**Minimum direct gaps of crystals of space group R-3m**

Values: minimum direct gaps of 10 crystals of space group R-3m, obtained from LDA calculations run in FLEUR. All structures had been relaxed with PBE first. No calculation is needed for the mean atomic mass: the formula gives it.

\begin{tabular}{lrr}
\hline
crystal & mean atomic mass (u) & minimum direct gap (eV) \\
\hline
Pb2TeS & 143.5 & 0.555 \\
Pb2SeS & 131.4 & 0.339 \\
Cs2O & 93.9 & 0.884 \\
Y3InN4 & 54.7 & 1.407 \\
ScAuF4 & 53.0 & 0.565 \\
Y3GaN4 & 49.1 & 1.321 \\
Y3AlN4 & 43.7 & 1.117 \\
Si3Ge3N8 & 29.6 & 2.524 \\
YSc3Al4N8 & 27.7 & 0.625 \\
LiAlO2 & 16.5 & 6.238 \\
\hline
\end{tabular}

The largest minimum direct gap belongs to LiAlO2 (6.238 eV), the smallest to Pb2SeS (0.339 eV). In most pairs of crystals, the one with the larger minimum direct gap has the lower mean atomic mass. Y3InN4 goes against this: its minimum direct gap is larger than that of YSc3Al4N8 (1.407 eV against 0.625 eV), yet its mean atomic mass is higher (54.7 u against 27.7 u). A further exception concerns Cs2O and ScAuF4. Although the minimum direct gap of Cs2O is larger (0.884 eV against 0.565 eV), its mean atomic mass is higher (93.9 u against 53.0 u).